## Calculated longitudinal speed of sound and elastic constant C11 of crystals of two elements

This brief records the longitudinal speed of sound and elastic constant C11 calculated for 16 crystals of two elements. All values came from PET-OMat-S calculations run in UPET 0.3.1.

```
crystal,structure,longitudinal speed of sound (km/s),C11 (GPa)
NbN,rock salt,6.71,546.9
ZrN,rock salt,7.55,485.1
RuMo,P4/mmm,6.00,433.4
Cr3Re,P4/mmm,6.07,413.2
HfRu,CsCl type,4.89,384.1
Ru5Mo3,R32,5.47,351.2
Rh3Ge,Cu3Au type,5.29,271.4
NiPd,WC type,4.95,258.7
TaNb3,Fm-3m,4.23,221.1
Cu4W,I4/m,4.33,211.1
Nb4Sn3,I4/mmm,4.99,202.7
Pd7Sb,Fm-3m,4.20,174.9
InPt,CsCl type,3.45,151.2
CoSn,CsCl type,3.84,138.9
Ga2Cu,P4/mmm,3.83,107.6
TlI,rock salt,1.86,32.4
```

The longitudinal speed of sound mostly rose with the elastic constant C11 across the table. An exception appeared between HfRu and Rh3Ge. The elastic constant C11 was 384.1 GPa for HfRu and 271.4 GPa for Rh3Ge, but the longitudinal speed of sound was 4.89 km/s and 5.29 km/s, so the longitudinal speed of sound of HfRu was lower.